Using VASP 6.6.1 at the PBE level, the surface energy, electron affinity and band gap were obtained for 7 films with (100) faces that contain selenium. They are listed below.

| crystal | crystal structure | film | surface energy (J/m²) | electron affinity (eV) | band gap (eV) |
|---|---|---|---|---|---|
| Zn4CdSe4S(100) | Imm2 | 6.1 Å | 0.343 | 3.91 | 1.84 |
| Zn5TeSe4(100) | I-4m2 | 8.3 Å | 0.277 | 3.85 | 1.54 |
| LaSbSe2O(100) | P4/nmm | 4.1 Å | 0.237 | 4.46 | 1.12 |
| Zn5TeSe2S2(100) | I-4m2 | 4.0 Å | 0.234 | 3.41 | 1.78 |
| Pb3TeSe2(100) | Immm | 9.6 Å | 0.185 | 3.77 | 0.80 |
| Hg5Te3Se2(100) | Imm2 | 4.6 Å | 0.076 | 4.01 | 1.20 |
| GaInTeSe(100) | C2 | 8.4 Å | 0.051 | 4.00 | 0.93 |

Zn4CdSe4S(100) has the highest surface energy in the table (0.343 J/m²) and GaInTeSe(100) the lowest (0.051 J/m²). There is a general tendency for the surface energy to increase with the band gap. Zn5TeSe2S2(100) and Zn5TeSe4(100) go against this: Zn5TeSe2S2(100) has the larger band gap (1.78 eV against 1.54 eV), yet its surface energy is lower (0.234 J/m² against 0.277 J/m²). Averaged over the 3 crystals that contain zinc, the surface energy is 0.285 J/m², against 0.137 J/m² for the rest.